### Computed values of formation energy, density and volume per atom across crystals of two elements

The table below lists the formation energy, density and volume per atom of 9 crystals of two elements, calculated with mBEEF in VASP. The mean atomic mass is obtained from the composition and does not depend on the calculations.

| crystal | structure | mean atomic mass (u) | formation energy (eV/atom) | density (g/cm³) | volume per atom (Å³) |
|---|---|---|---|---|---|
| Nb3B2 | P4/mbm | 60 | -0.64 | 8.01 | 12.451 |
| TiMo3 | Immm | 84 | -0.14 | 9.05 | 15.392 |
| Rh7W | Fm-3m | 113 | -0.13 | 13.75 | 13.651 |
| TaAu3 | P4/mmm | 193 | -0.12 | 19.01 | 16.852 |
| WMo3 | Immm | 118 | -0.01 | 12.72 | 15.393 |
| Ta3Nb2 | I4/mmm | 146 | 0.00 | 13.92 | 17.384 |
| Na5Li3 | Im-3m | 17 | 0.04 | 0.95 | 29.605 |
| Zn2Al3 | P-3m1 | 42 | 0.14 | 4.10 | 17.144 |
| Mo3C2 | P4/mbm | 62 | 0.33 | 9.58 | 10.807 |

Of the crystals in the table, TaAu3 has the highest density at 19.01 g/cm³, and Na5Li3 the lowest at 0.95 g/cm³. There is a general tendency for the mean atomic mass to be higher in crystals with a higher density. The tendency does not hold for Rh7W and WMo3: with 13.75 g/cm³ the density of Rh7W is higher than the 12.72 g/cm³ of WMo3, while the mean atomic mass of Rh7W, 113 u, is lower than that of WMo3, 118 u. The lower density of WMo3 compared with Rh7W, despite its heavier atoms, follows from its volume per atom of 15.393 Å³, which exceeds the 13.651 Å³ of Rh7W.